## Calculated volume per atom, electronic permittivity and density of crystals that contain bromine

All volume per atom, electronic permittivity and density values in the following table come from PBEsol calculations in VASP 6.6.1. The table covers 10 crystals that contain bromine.

| crystal | volume per atom (Å³) | electronic relative permittivity | density (g/cm³) |
|---|---|---|---|
| Li6BrClO2 (P4/mmm) | 11.78 | 3.47 | 2.66 |
| Na5LiBr2Cl4 (C2) | 22.43 | 2.76 | 2.61 |
| KAgBr2 (P4/mmm) | 27.97 | 4.40 | 4.55 |
| KAgBr2 (P-3m1) | 28.10 | 3.86 | 4.53 |
| Cd3Br2Cl2F2 (Fmmm) | 28.25 | 3.13 | 3.96 |
| ZnCd2Br4F2 (I4/mmm) | 29.34 | 3.29 | 4.07 |
| RbZnBr3 (P6_3/mmc) | 29.49 | 3.57 | 4.40 |
| Cs2TeBr3Cl3 (Fmm2) | 33.79 | 3.79 | 4.04 |
| Cs2NaLaBr5Cl (I4mm) | 36.86 | 3.05 | 3.89 |
| Rb4Br3F (Pm-3m) | 37.07 | 2.44 | 3.36 |

The electronic permittivity ranges from 2.44 for Rb4Br3F up to 4.40 for KAgBr2 (P4/mmm). As a rule, where the density is higher, the electronic permittivity is higher too. There are exceptions, such as Cd3Br2Cl2F2 and Li6BrClO2: Cd3Br2Cl2F2 has the higher density (3.96 g/cm³ against 2.66 g/cm³), yet its electronic permittivity is lower (3.13 against 3.47). Averaged over the 3 crystals that contain fluorine, the electronic permittivity is 2.95, against 3.56 for the rest.